# Results for crystals of space group C2/m: maximum atomic spin moments

The table lists the maximum atomic spin moments of 13 crystals of space group C2/m, which we calculate with HSE06 in VASP. Before these calculations, we relax the crystal structures with PBEsol. The mean atomic mass does not come from the calculations. It follows from the formula. Whether each crystal can be made lies outside what these calculations show, and some exist only on paper.

```
crystal,max. spin moment of an atom (μB),mean atomic mass (u)
Li2CrCoO4,2.818,24
NaCrO2,2.875,27
NaFeO2,4.190,28
LiVS2,1.759,31
Ca4CoNiO6,0.967,31
Fe2As2O7,3.682,34
Cr2CuO3,3.617,36
CuCrO2,2.872,37
Zr4Cr3N7,3.327,44
GdGa3O6,6.840,46
Mn3Se2S,4.400,59
CoRuBi2O6,1.109,67
CrAuO2,2.874,70
```

GdGa3O6 gives the largest maximum atomic spin moment, 6.840 μB. At the other end, Ca4CoNiO6 gives 0.967 μB. We find no clear connection between the mean atomic mass and the maximum atomic spin moment here. The 3 crystals that contain cobalt have a mean maximum atomic spin moment of 1.631 μB, and the others have one of 3.644 μB.